## Crystals of two elements: minimum direct gaps

The table lists the minimum direct gaps of 13 crystals of two elements, calculated with PW91 in SIESTA. The crystal structures had previously been relaxed with PBEsol. The mean atomic mass is not a calculated result. It follows from the formula.

\begin{tabular}{lrrr}
\hline
crystal & structure & minimum direct gap (eV) & mean atomic mass (u) \\
\hline
Rb3Sb & P6\_3/mmc & 0.353 & 95 \\
Ta2S5 & Pmmn & 0.938 & 75 \\
SnC & wurtzite & 1.221 & 65 \\
V2O5 & Pmmn & 2.047 & 26 \\
Rb2S & P6\_3/mmc & 2.158 & 68 \\
Ge3N4 & P31c & 2.303 & 39 \\
Cs2S & P6\_3/mmc & 2.455 & 99 \\
TiO2 & C2/m & 2.987 & 27 \\
SiC & wurtzite & 3.996 & 20 \\
ZrO2 & P4\_2/nmc & 4.098 & 41 \\
Sc2O3 & R-3c & 4.317 & 28 \\
SiC & zinc blende & 4.586 & 20 \\
SiO2 & rutile & 5.306 & 20 \\
\hline
\end{tabular}

Where the minimum direct gap is larger, the mean atomic mass is mostly lower. The tendency does not hold for Cs2S and SnC. Although Cs2S has the larger minimum direct gap of the two (2.455 eV, 1.221 eV), its mean atomic mass of 99 u is higher than the 65 u of SnC. The 3 crystals that contain silicon have a mean minimum direct gap of 4.629 eV. The others average 2.288 eV.